Calculations with PBEsol in VASP were carried out for 14 crystals of space group Fdd2 that contain phosphorus. The resulting density, band gap and volume per atom are summarized in the table. Unlike the other quantities, the mean atomic mass was not calculated but derived from the formula. It is generally found that PBEsol gives band gaps smaller than those measured.

| crystal | density (g/cm³) | band gap (eV) | mean atomic mass (u) | volume per atom (Å³) |
|---|---|---|---|---|
| TaNb2P3 | 8.20 | 0.0 | 77 | 15.508 |
| Ba3P4 | 4.40 | 0.4 | 77 | 28.864 |
| Nb3AsP2 | 7.16 | 0.0 | 69 | 16.059 |
| Nb4AsP3 | 7.03 | 0.0 | 67 | 15.933 |
| P2Se5 | 3.85 | 0.5 | 65 | 28.164 |
| Sr3P4 | 3.65 | 0.8 | 55 | 25.155 |
| HfP2S6 | 2.95 | 2.3 | 48 | 27.068 |
| ZrP2S6 | 2.32 | 2.0 | 38 | 27.465 |
| Ca3P4 | 2.68 | 0.7 | 35 | 21.581 |
| TiP2S6 | 2.17 | 1.4 | 34 | 25.735 |
| P2S5 | 2.15 | 1.5 | 32 | 24.493 |
| ZnPCN | 2.84 | 1.6 | 31 | 17.863 |
| LiFePO4 | 3.66 | 0.0 | 23 | 10.218 |
| P2O5 | 2.61 | 5.4 | 20 | 12.877 |

Along the series TiP2S6 1.4 eV, ZrP2S6 2.0 eV, HfP2S6 2.3 eV, in which one element is replaced by the next member of its group, the band gap rises at each step. Crystals with a larger band gap tend to have a lower density. The tendency does not hold for HfP2S6 and TiP2S6. With a band gap of 2.3 eV, HfP2S6 exceeds TiP2S6 (1.4 eV), but its density, 2.95 g/cm³, is higher than that of TiP2S6, 2.17 g/cm³. Averaged over the 3 crystals that contain niobium, the band gap is 0.0 eV. For the other crystals, the average is 1.5 eV.